Computed density and lattice parameter a for crystals with the rock-salt structure

This table lists 13 crystals with the rock-salt structure. For each one it gives the density and lattice parameter a. All values were calculated with PBE+D2 in Quantum ESPRESSO 7.5.

```
crystal  density (g/cm³)  a (Å)
FeS                  5.2  4.816
MoN                  9.0  4.322
MgSe                 4.2  5.468
MnS                  4.6  4.998
TiN                  5.4  4.240
CdS                  6.2  5.384
AlN                  4.1  4.047
NiS                  5.8  4.689
MgO                  3.6  4.201
NaCl                 2.1  5.657
ZrN                  7.2  4.591
CuI                  7.1  5.631
MgTe                 4.8  5.941
```

In this set of crystals, the lattice parameter a and the density don't show a clear connection.